# Band gap, electron affinity and ionisation energy of films that contain barium

Here we compare 12 films that contain barium. For each one the table gives the band gap, electron affinity and ionisation energy. The values come from HSE06@PBE calculations in GPAW. PBE provides the relaxed structures. The calculations here start from them.

```
crystal           crystal structure                     film  band gap (eV)  electron affinity (eV)  ionisation energy (eV)
BaCdSbF(100)                 P4/nmm                    7.0 Å           0.92                   2.614                    3.54
BaO(110)                  rock salt                    6.0 Å           2.24                   1.426                    3.66
BaCaF4(11-20)                  R-3m                    8.4 Å           7.50                   0.777                    8.28
BaSrCl2F2(110)                 Imma                    8.6 Å           6.39                   1.139                    7.53
BaAg2SnS4(001)                 I222                   12.5 Å           1.87                   3.841                    5.71
BaCaCl4(110)                      –  10 Å, Ca at the surface           5.65                   1.899                    7.55
BaSr2PbO4(11-20)                  –   8 Å, Pb at the surface           3.95                   1.214                    5.16
BaSe(110)                 rock salt                    4.7 Å           3.24                   1.623                    4.86
BaO2(001)                    I4/mmm                   13.8 Å           4.07                   1.654                    5.72
BaSrF4(11-20)                  R-3m                    6.4 Å           7.17                   0.793                    7.97
BaI2(001)                      Pnma                   16.3 Å           4.57                   2.002                    6.57
BaS(001)                  rock salt                   19.3 Å           2.99                   1.917                    4.91
```

The table shows a trend. The band gap is usually larger in crystals whose ionisation energy is higher. An exception is BaAg2SnS4(001) against BaSe(110): BaAg2SnS4(001) has the higher ionisation energy of the two (5.71 eV against 4.86 eV), yet its band gap of 1.87 eV is smaller than that of BaSe(110) (3.24 eV). The band gap ranges from 0.92 eV for BaCdSbF(100) to 7.50 eV for BaCaF4(11-20). The 3 crystals that contain strontium have a mean band gap of 5.84 eV. The others have a mean of 3.67 eV.